Calculated values of band gap and surface energy for 17 films that contain indium are collected in the table. The calculations used PBE in Quantum ESPRESSO.

| crystal | crystal structure | film | band gap (eV) | surface energy (J/m²) |
|---|---|---|---|---|
| InCuSeS(010) | Cc | 4.1 Å | 1.3 | 0.28 |
| Al2InN3(11-20) | P3m1 | 4.9 Å | 0.8 | 1.66 |
| Al2GaInN4(010) | Cm | 8.1 Å | 1.4 | 1.65 |
| AlIn4As5(11-20) | R3m | 8.6 Å | 0.9 | 0.44 |
| KIn2AgSe2(11-20) | P-3m1 | 4.1 Å | 0.9 | 0.23 |
| ScAl2InN4(11-20) | R-3m | 7.7 Å | 0.0 | 2.19 |
| In2Ag(101) | I4/mcm | 11.2 Å | 0.0 | 0.45 |
| AlInO3(100) | C2/m | 6.4 Å | 2.5 | 0.35 |
| InSe(010) | Pnnm | 16.7 Å | 0.0 | 0.58 |
| AlGa2In3N6(10-10) | P31m | 10.1 Å | 0.9 | 1.13 |
| YAl2InN4(11-20) | P3m1 | 5.1 Å | 0.8 | 1.16 |
| InTl(10-10) | R-3m | 4.0 Å | 0.0 | 0.33 |
| MgIn(110) | P4/mmm | 11.6 Å | 0.0 | 0.53 |
| Sc3InN4(11-20) | R-3m | 4.9 Å | 0.0 | 2.51 |
| In5Sb3As2(100) | I-4m2 | 9.2 Å | 0.6 | 0.37 |
| InAlN2(100) | Pna2_1 | 8.6 Å | 1.0 | 1.56 |
| Al5In2(11-20) | R-3m | 6.2 Å | 0.0 | 0.51 |

Of the crystals in the table, Sc3InN4(11-20) has the highest surface energy, 2.51 J/m², and KIn2AgSe2(11-20) the lowest surface energy, 0.23 J/m². Here, knowing the surface energy of a crystal says little about its band gap. For the 7 crystals that contain nitrogen, the mean surface energy comes to 1.69 J/m². The other crystals give a mean of 0.41 J/m².